For 14 crystals that contain oxygen, the band gaps were calculated with PBEsol using VASP, and the results are collected in the table below. Unlike the other columns, the mean atomic mass is not calculated but is determined by the formula alone.

| crystal | structure | band gap (eV) | mean atomic mass (u) |
|---|---|---|---|
| Li2O | Pn-3m | 2.69 | 10 |
| CO2 | P6/mmm | 0.00 | 15 |
| SiO2 | P4_32_12 | 5.52 | 20 |
| SiO2 | C222_1 | 5.52 | 20 |
| Al36O | Cm | 0.00 | 27 |
| MnO2 | R-3m | 1.86 | 29 |
| MnO | wurtzite | 0.00 | 35 |
| CoO | rock salt | 0.00 | 37 |
| BaTiO3 | P4mm | 1.76 | 47 |
| SnO2 | Pa-3 | 0.82 | 50 |
| SrO | I4/mmm | 3.05 | 52 |
| SnO | P6_3mc | 1.32 | 67 |
| HfO2 | R-3m | 3.84 | 70 |
| Nb3O | Pm-3n | 0.00 | 74 |

There is no evident relation in this table between the mean atomic mass of a crystal and its band gap.

The band gaps reported here were obtained with PBEsol, which usually underestimates them relative to measurement.